## Table of crystals that contain zinc with phonon-limited resistivity at 300 K, longitudinal speed of sound, Poisson's ratio and bulk modulus

Below are 7 crystals that contain zinc with their phonon-limited resistivity at 300 K, longitudinal speed of sound, Poisson's ratio and bulk modulus. All values are calculated: r2SCAN, run in the unnamed code.

| crystal | structure | resistivity from phonons at 300 K (μΩ cm) | longitudinal speed of sound (km/s) | Poisson's ratio | bulk modulus (GPa) |
|---|---|---|---|---|---|
| Li2ZnAl | F-43m | 6.2 | 5.925 | 0.168 | 49.25 |
| LiZn | Fd-3m | 7.3 | 4.545 | 0.236 | 47.24 |
| NbZn2 | cubic Laves | 21.8 | 5.838 | 0.241 | 156.22 |
| HfZn2 | cubic Laves | 55.3 | 4.478 | 0.265 | 122.44 |
| ZnPt | P4/mmm | 3.2 | 4.382 | 0.338 | 197.56 |
| ZnPt3 | Cu3Au type | 15.0 | 4.284 | 0.356 | 235.19 |
| ZnIn2 | fluorite | 8.4 | 3.165 | 0.362 | 49.95 |

The phonon-limited resistivity at 300 K is highest for HfZn2, with 55.3 μΩ cm, and lowest for ZnPt, with 3.2 μΩ cm. In this table the bulk modulus does not follow the phonon-limited resistivity at 300 K in any clear way.